### Band gap, Young's modulus and formation energy for a set of crystals that contain carbon

Calculations with r2SCAN+rVV10 in VASP were carried out for 11 crystals that contain carbon, and the resulting band gap, Young's modulus and formation energy are tabulated below.

<table>
<tr><th>crystal</th><th>band gap (eV)</th><th>Young's modulus (GPa)</th><th>formation energy (eV/atom)</th></tr>
<tr><td>HfSiC2 (P-4m2)</td><td>0.0</td><td>131</td><td>−0.123</td></tr>
<tr><td>CO (rock salt)</td><td>0.0</td><td>318</td><td>2.351</td></tr>
<tr><td>SiPbC2 (P-6m2)</td><td>0.0</td><td>69</td><td>1.527</td></tr>
<tr><td>ZrC (rock salt)</td><td>0.0</td><td>420</td><td>−1.082</td></tr>
<tr><td>SiSnC2 (P-6m2)</td><td>0.7</td><td>100</td><td>1.044</td></tr>
<tr><td>TiSiC2 (P-4m2)</td><td>0.8</td><td>188</td><td>−0.184</td></tr>
<tr><td>GeC (zinc blende)</td><td>1.9</td><td>376</td><td>0.300</td></tr>
<tr><td>CO2 (rutile)</td><td>7.1</td><td>16</td><td>−1.354</td></tr>
<tr><td>CO2 (P4_2/mnm)</td><td>7.1</td><td>16</td><td>−1.354</td></tr>
<tr><td>CO2 (Cmce)</td><td>7.2</td><td>17</td><td>−1.354</td></tr>
<tr><td>CO2 (Pa-3)</td><td>7.4</td><td>16</td><td>−1.363</td></tr>
</table>

On the whole, a larger band gap is accompanied by a lower Young's modulus, though some exceptions occur. Exceptions do occur. For GeC, a band gap of 1.9 eV is found together with a Young's modulus of 376 GPa, and for SiPbC2, a band gap of 0.0 eV together with a Young's modulus of 69 GPa. Thus GeC has the larger band gap, but its Young's modulus is higher.